Calculations with LDA in FLEUR were carried out for 12 crystals of two elements, and the resulting densities of states near the Fermi level are tabulated below. Prior to these calculations, each crystal structure was relaxed with PBEsol. No calculation is needed for the mean atomic mass, which is determined by the formula of each crystal.

```
crystal  structure  mean atomic mass (u)  DOS within 0.2 eV of the Fermi level (states/eV per atom)
LaBi     rock salt                173.94                                                       0.15
LaB6         Pm-3m                 29.11                                                       0.13
ErP2        P6/mmm                 76.40                                                       4.41
AuSn3       I4/mmm                138.28                                                       0.46
Ag3Au     P6_3/mmc                130.15                                                       0.31
TiH2        I4/mmm                 16.63                                                       0.40
RhRu5        P-6m2                101.38                                                       0.87
YB2         P6/mmm                 36.84                                                       0.33
RhRu7         Amm2                101.30                                                       0.83
MoB2        P6/mmm                 39.19                                                       0.49
Fe3Ni2        Immm                 56.98                                                       1.17
BaSi          Cmcm                 82.71                                                       0.36
```

At one end of the range lies ErP2, whose density of states near the Fermi level of 4.41 states/eV per atom is the highest in the table. At the other end lies LaB6, with 0.13 states/eV per atom. For the crystals listed here, the density of states near the Fermi level cannot be predicted from the mean atomic mass in any clear way.